## The band gaps of crystals that contain silver

With HSE12s in VASP 6.6.1, the band gaps were calculated for 13 crystals that contain silver, and the table collects the results. The crystal structures had been relaxed beforehand with r2SCAN. The mean atomic mass comes from the formula, not from the calculations.

| crystal | structure | band gap (eV) | mean atomic mass (u) |
|---|---|---|---|
| Al2CuAgO4 | P-6m2 | 2.55 | 36.2 |
| SrAg2S2 | P-3m1 | 1.97 | 73.5 |
| AgBO2 | I-42d | 3.22 | 37.7 |
| Ag3Sn | P6_3/mmc | 0.00 | 110.6 |
| GaAgTe2 | I-42d | 1.28 | 108.2 |
| CuAg | CsCl type | 0.00 | 85.7 |
| Al2AgAuO4 | P-6m2 | 1.65 | 52.9 |
| AgGaS2 | I-42d | 2.43 | 60.4 |
| Ag3Sn | Pmmn | 0.00 | 110.6 |
| SrAg2Te2 | P-3m1 | 1.80 | 111.7 |
| SrAg2Se2 | P-3m1 | 1.61 | 92.3 |
| Cu5AgSn2 | Pmm2 | 0.00 | 82.9 |
| LiAl2AgO4 | P-6m2 | 3.67 | 29.1 |

Moving one element down its group, as in SrAg2S2 1.97 eV, SrAg2Se2 1.61 eV, SrAg2Te2 1.80 eV, gives no steady trend in the band gap. A higher mean atomic mass mostly goes with a smaller band gap. A counterexample is SrAg2Te2, whose mean atomic mass of 111.7 u is higher than the 82.9 u of Cu5AgSn2, while its band gap, 1.80 eV, is larger than the 0.00 eV found for Cu5AgSn2. For the 3 crystals that contain tin, the band gap averages 0.00 eV. The remaining crystals average 2.02 eV. Although the mean atomic mass of Ag3Sn (P6_3/mmc) (110.6 u) is close to that of SrAg2Te2 (111.7 u), their band gap differs clearly: 0.00 eV against 1.80 eV.